Crystals of three elements: calculated volume per atom, maximum atomic spin moment and degree of spin polarisation near the Fermi level

This table holds calculated values, not measured ones: the volume per atom, maximum atomic spin moment and degree of spin polarisation near the Fermi level of 8 crystals of three elements, obtained with PBEsol in VASP.

```
crystal   structure  volume per atom (Å³)  max. spin moment of an atom (μB)  degree of spin polarisation (%)
CoNi6Pd        Pmm2                 10.99                               1.8                            78.24
Mn2Zn2N        Cmmm                 11.19                               1.7                            45.33
HfMoO4         Cmmm                 11.84                               1.7                            98.30
Ni2PdPt2       Imm2                 13.28                               0.8                            49.92
NdIr3B2      P6/mmm                 13.30                               3.1                            88.06
InFe2Rh3      P-3m1                 14.12                               3.1                            79.81
ErSbO4        I-4m2                 14.77                               2.9                           100.00
Mn4CdS5        R-3m                 16.11                               3.9                            18.41
```

On the whole, the volume per atom is larger where the maximum atomic spin moment is larger, though not in every case. CoNi6Pd and Ni2PdPt2 go against this: with 1.8 μB against 0.8 μB, CoNi6Pd has the larger maximum atomic spin moment, while its volume per atom (10.99 Å³) is smaller than that of Ni2PdPt2 (13.28 Å³). The largest volume per atom in the table belongs to Mn4CdS5, at 16.11 Å³, and the smallest to CoNi6Pd, at 10.99 Å³.